For 10 point defects in crystals that contain zinc, the defect formation energy and maximum shift of a host atom were calculated with MACE-MPA-0+D3(BJ) using MACE 0.3.16, and the results are collected in the table below.

| crystal | crystal structure | defect | defect formation energy (eV) | max. shift of a host atom (Å) |
|---|---|---|---|---|
| InGaZnO4 | R3m | In vacancy, cell of 27 atoms | 8.25 | 0.5 |
| ZnCO3 | R-3c | C interstitial, cell of 41 atoms | 4.43 | 0.8 |
| MgZn5O6 | P3m1 | O vacancy (site 4 of 6), cell of 35 atoms | 4.24 | 0.3 |
| Mg4ZnCdO6 | Cm | Cd interstitial, cell of 37 atoms | 3.81 | 2.4 |
| Zn3Cd2S5 | R3m | Zn vacancy (site 3 of 3), cell of 29 atoms | 3.51 | 0.3 |
| MgZn2Te3 | P3m1 | Te vacancy (next to 1 Mg and 3 Zn), cell of 23 atoms | 3.42 | 1.1 |
| TiZn | CsCl type | Ti vacancy, cell of 31 atoms | 2.09 | 0.2 |
| ZnAlInSe4 | I-4 | In-on-Al antisite, cell of 35 atoms | 0.88 | 0.2 |
| Zn3Cd3TeSe3S2 | P31m | Te-on-Se antisite, cell of 36 atoms | 0.50 | 0.2 |
| MgZnSn2O6 | R3 | Mg-on-Zn antisite, cell of 40 atoms | -2.99 | 0.0 |

The highest defect formation energy here is that of the In vacancy in InGaZnO4, 8.25 eV, and the lowest is found for the Mg-on-Zn antisite in MgZnSn2O6, -2.99 eV. The defect formation energy and the maximum shift of a host atom broadly move together. A crystal with a higher defect formation energy will usually have a larger maximum shift of a host atom, though not always. Compare the In vacancy in InGaZnO4 with the Cd interstitial in Mg4ZnCdO6: the In vacancy in InGaZnO4 has the higher defect formation energy (8.25 eV against 3.81 eV) but the smaller maximum shift of a host atom (0.5 Å against 2.4 Å). We treat the defects as neutral and give their energies for exchange of atoms with the pure elements.